### Computed maximum zone-centre phonon frequency without LO shift, elastic constant C12 and lattice parameter a for a set of crystals of space group P4/m

This table contains 13 crystals of space group P4/m. Their maximum zone-centre phonon frequency without LO shift, elastic constant C12 and lattice parameter a were not taken from experiment but calculated with MACE-MPA-0 in MACE 0.3.16.

| crystal | max. phonon at Γ, no LO shift (cm⁻¹) | C12 (GPa) | a (Å) |
|---|---|---|---|
| Y4AlPd4Bi | 184 | 53.6 | 7.610 |
| Fe5NiRh4 | 234 | 125.9 | 6.687 |
| Fe5CuRh4 | 235 | 115.9 | 6.686 |
| Fe5Rh4Ir | 240 | 126.8 | 6.754 |
| Ti4NbRu5 | 300 | 176.7 | 6.929 |
| ReWS6 | 339 | 60.0 | 6.082 |
| Sr2ZrSnO6 | 702 | 88.5 | 5.788 |
| Sr2ZrHfO6 | 746 | 86.8 | 5.812 |
| Li2BiSbO6 | 754 | 125.8 | 5.532 |
| Li2ZrWO6 | 849 | 100.4 | 5.521 |
| Li2TaNbO6 | 873 | 96.2 | 5.437 |
| CaMnB4C4 | 1276 | 281.7 | 5.300 |
| CaHfB4C4 | 1347 | 322.7 | 5.295 |

The lattice parameter a and the maximum zone-centre phonon frequency without LO shift largely run in opposite directions: the higher the maximum zone-centre phonon frequency without LO shift, the smaller the lattice parameter a in most cases. Against this tendency, the lattice parameter a of Ti4NbRu5 (6.929 Å) is larger than that of Fe5NiRh4 (6.687 Å), even though the maximum zone-centre phonon frequency without LO shift of Ti4NbRu5 (300 cm⁻¹) is higher than that of Fe5NiRh4 (234 cm⁻¹). When the table is divided into the 3 crystals that contain iron and the rest, mean values of the maximum zone-centre phonon frequency without LO shift of 236 cm⁻¹ and 737 cm⁻¹ are found.